A look at mean nearest-neighbour distance and density in crystals of space group Cm

For 20 crystals of space group Cm, we calculated the mean nearest-neighbour distance and density. The calculations used PET-OMat-S and were carried out in UPET. The mean atomic mass comes from the formula alone, not from the calculations.

| crystal | mean nearest-neighbour distance (Å) | density (g/cm³) | mean atomic mass (u) |
|---|---|---|---|
| Hf2SiC3 | 1.8753 | 9.5 | 70.2 |
| Al2Ga2InN5 | 1.9408 | 5.2 | 37.8 |
| AlGaIn2AsN3 | 2.0790 | 5.8 | 55.4 |
| SiGe3C | 2.0852 | 4.8 | 51.6 |
| ZrTiN2 | 2.1556 | 6.3 | 41.8 |
| Al2Co4SiGe3 | 2.3621 | 6.7 | 53.6 |
| Si4Ge | 2.3746 | 2.9 | 37.0 |
| Zn4Pb4SeS7 | 2.4704 | 5.8 | 87.1 |
| Si3Ge5Pb2 | 2.4946 | 5.5 | 86.2 |
| Zn2Cd6Se5S3 | 2.5400 | 5.0 | 81.0 |
| Ta2Nb2AsP3 | 2.5507 | 9.0 | 89.4 |
| AlIn2SbAs2 | 2.5943 | 5.0 | 88.0 |
| CaMg3Se4 | 2.6191 | 3.1 | 53.6 |
| W4MoSi7Ge3 | 2.6212 | 9.7 | 83.1 |
| Cd4Se3S | 2.6328 | 5.2 | 89.8 |
| Ga3In2Sb4As | 2.6534 | 5.3 | 100.1 |
| Rh5Mo | 2.6732 | 11.8 | 101.8 |
| Sr3CaLiGaAs4 | 2.7479 | 4.1 | 67.9 |
| AlGaIn3Sb5 | 2.7656 | 5.2 | 105.0 |
| SnPb | 2.9340 | 6.7 | 163.0 |

The mean atomic mass and the mean nearest-neighbour distance mostly move together. A higher mean atomic mass usually comes with a larger mean nearest-neighbour distance. The tendency does not hold for Ta2Nb2AsP3 and Sr3CaLiGaAs4. Of the two, Ta2Nb2AsP3 has the higher mean atomic mass, at 89.4 u compared with 67.9 u. But its mean nearest-neighbour distance of 2.5507 Å is smaller than the 2.7479 Å of Sr3CaLiGaAs4. Hf2SiC3 and Si4Ge also go against the trend. Hf2SiC3 has the higher mean atomic mass, at 70.2 u against 37.0 u. Yet its mean nearest-neighbour distance of 1.8753 Å is smaller than the 2.3746 Å of Si4Ge. At the top of the mean nearest-neighbour distance scale sits SnPb, with 2.9340 Å. At the bottom sits Hf2SiC3, with 1.8753 Å.